### Computed density of states at the Fermi level, Grüneisen parameter and transverse speed of sound for crystals with the fcc structure

This brief records the density of states at the Fermi level, Grüneisen parameter and transverse speed of sound calculated for 6 crystals with the fcc structure. All values came from PBEsol calculations run in Quantum ESPRESSO.

```
crystal  DOS at the Fermi level (states/eV per atom)  Grüneisen parameter at 300 K  transverse speed of sound (km/s)
Ti                                              1.65                           1.1                               2.8
Rh                                              1.26                           2.3                               3.8
Ir                                              0.92                           2.4                               3.3
Cu                                              0.30                           2.0                               2.6
Au                                              0.28                           3.2                               1.1
Ag                                              0.26                           2.4                               1.8
```

Au had the largest Grüneisen parameter, at 3.2, and Ti the smallest, at 1.1. Where the Grüneisen parameter was larger, the density of states at the Fermi level was usually lower. An exception appeared between Rh and Cu. The Grüneisen parameter was 2.3 for Rh and 2.0 for Cu, but the density of states at the Fermi level was 1.26 states/eV per atom and 0.30 states/eV per atom, so the density of states at the Fermi level of Rh was higher.